This table records the formation energy and volume per atom calculated for 12 crystals of three elements. VASP was used with rev-vdW-DF2 throughout.

```
crystal   structure  formation energy (eV/atom)  volume per atom (Å³)
CaLaC12      P4/mmm                       1.469                 14.07
HgSe4S       Pmn2_1                       0.160                 32.15
Si5SnC4         R3m                       0.107                 13.38
SiPbP2          R3m                       0.071                 26.24
B3P2N          Cmcm                      -0.319                 13.25
Sn2SeS3        R-3m                      -0.484                 24.35
Al5BN6        P-62m                      -1.030                 11.83
Nb2WS6        P-6m2                      -1.111                 19.18
Zr2TiSe6        R-3                      -1.281                 23.91
Na2TeO3        Pma2                      -1.574                 15.93
Na2ICl         Amm2                      -1.643                 29.70
ZnSiF6       P4/mmm                      -2.620                 14.64
```

The calculated volume per atom was largest for HgSe4S (32.15 Å³) and smallest for Al5BN6 (11.83 Å³). The formation energy and the volume per atom appeared unrelated across the table. Splitting the table into the 3 crystals that contain selenium and the rest gave mean volumes per atom of 26.80 Å³ and 17.58 Å³.